Scope: 9 crystals that contain titanium. Quantities: degree of spin polarisation near the Fermi level, Fermi velocity and net spin moment per atom. Method: WC, run in FLEUR. Structures: relaxed in advance with PBE, not with the method used for these values.

| crystal | structure | degree of spin polarisation (%) | mean Fermi velocity (×10⁵ m/s) | net moment per atom (μB) |
|---|---|---|---|---|
| TiFe2Mo | P4/mmm | 44.47 | 2.953 | 0.452 |
| Hf2TiMo | Heusler | 18.55 | 3.541 | 0.405 |
| TiAl2Co | I4/mmm | 67.59 | 1.966 | 0.327 |
| TiCoCuRu | P4mm | 53.44 | 2.164 | 0.271 |
| TiCoCu2 | Pmmm | 20.15 | 3.135 | 0.093 |
| TiCoCuPt | P4mm | 23.21 | 2.503 | 0.063 |
| TiCrN2 | P4/mmm | 9.03 | 5.237 | 0.617 |
| TiAl2Pt | Heusler | 63.52 | 2.845 | 0.525 |
| TiCoNiCu | P4mm | 19.49 | 2.368 | 0.067 |

- As a rule, the Fermi velocity is lower for the crystals whose degree of spin polarisation near the Fermi level is higher.
- TiFe2Mo departs from the tendency relative to TiCoNiCu: a higher degree of spin polarisation near the Fermi level (44.47 % against 19.49 %) with a higher Fermi velocity (2.953 ×10⁵ m/s against 2.368 ×10⁵ m/s).
- The extremes of Fermi velocity are 5.237 ×10⁵ m/s for TiCrN2 and 1.966 ×10⁵ m/s for TiAl2Co.
- The 5 crystals that contain cobalt have a mean Fermi velocity of 2.427 ×10⁵ m/s. The others average 3.644 ×10⁵ m/s.